### Mean nearest-neighbour distance, minimum direct gap and density computed for crystals that contain scandium

Listed below are mean nearest-neighbour distance, minimum direct gap and density for 8 crystals that contain scandium. None of the values is measured, since all come from HSE06 calculations in the unnamed code.

| crystal | mean nearest-neighbour distance (Å) | minimum direct gap (eV) | density (g/cm³) |
|---|---|---|---|
| Sc2Se3 (Pnma) | 2.748 | 0.9 | 5.1 |
| Sc2TeS2 (Immm) | 2.634 | 2.2 | 3.7 |
| Sc6AsN5 (P31m) | 2.128 | 2.7 | 3.6 |
| ScTaPb2O6 (I4/m) | 2.130 | 3.5 | 9.2 |
| ScAgO2 (R-3m) | 2.085 | 4.2 | 5.5 |
| Ba2Sc3GaO8 (P3) | 2.011 | 4.9 | 3.9 |
| ScGaO3 (R-3c) | 1.971 | 5.7 | 5.3 |
| ScTaO4 (P2/c) | 1.951 | 5.8 | 6.9 |

Sc2Se3 shows the largest mean nearest-neighbour distance in the table, with 2.748 Å. ScTaO4 lies at the other end, with 1.951 Å. The data show a tendency for the minimum direct gap and the mean nearest-neighbour distance to move in opposite directions. A crystal with a larger minimum direct gap mostly has a smaller mean nearest-neighbour distance. The trend does not hold for ScTaPb2O6 relative to Sc6AsN5. The minimum direct gap is larger for ScTaPb2O6 (3.5 eV) than for Sc6AsN5 (2.7 eV). The mean nearest-neighbour distance of ScTaPb2O6 (2.130 Å) is nonetheless larger than that of Sc6AsN5 (2.128 Å).